Calculations with the unnamed plane-wave code at the r2SCAN level supply the defect formation energy and maximum shift of a host atom of the 9 point defects in crystals that contain rhenium assembled in the table.

```
crystal    crystal structure                                                      defect  defect formation energy (eV)  max. shift of a host atom (Å)
HfReSi                 P-62m                                Hf vacancy, cell of 26 atoms                         5.488                            0.2
TiReSi                 P-62m                  Si vacancy (6-fold site), cell of 26 atoms                         4.675                            0.2
Re2C                P6_3/mmc                                Re vacancy, cell of 23 atoms                         4.543                            0.1
ReMoTe2S2               Imm2         S vacancy (next to 1 Mo and 2 Re), cell of 23 atoms                         3.967                            0.1
TaRe                    Cmmm                                Ta vacancy, cell of 31 atoms                         3.001                            0.1
Sr2MgReO6              Fm-3m                                Mg vacancy, cell of 39 atoms                         4.664                            0.1
ZrRe2               P6_3/mmc                  Re vacancy (site 1 of 2), cell of 35 atoms                         3.008                            0.1
HfRe2               P6_3/mmc                  Re vacancy (site 1 of 2), cell of 35 atoms                         3.455                            0.1
NbReMoS6                   –  S vacancy (next to 2 Mo and 1 Nb), sheet, cell of 26 atoms                         2.940                            0.1
```

At one end of the range of defect formation energies stands the Hf vacancy in HfReSi with 5.488 eV, at the other the S vacancy in NbReMoS6 with 2.940 eV. On the whole, the maximum shift of a host atom and the defect formation energy rise together: where the maximum shift of a host atom is larger, the defect formation energy is usually higher too.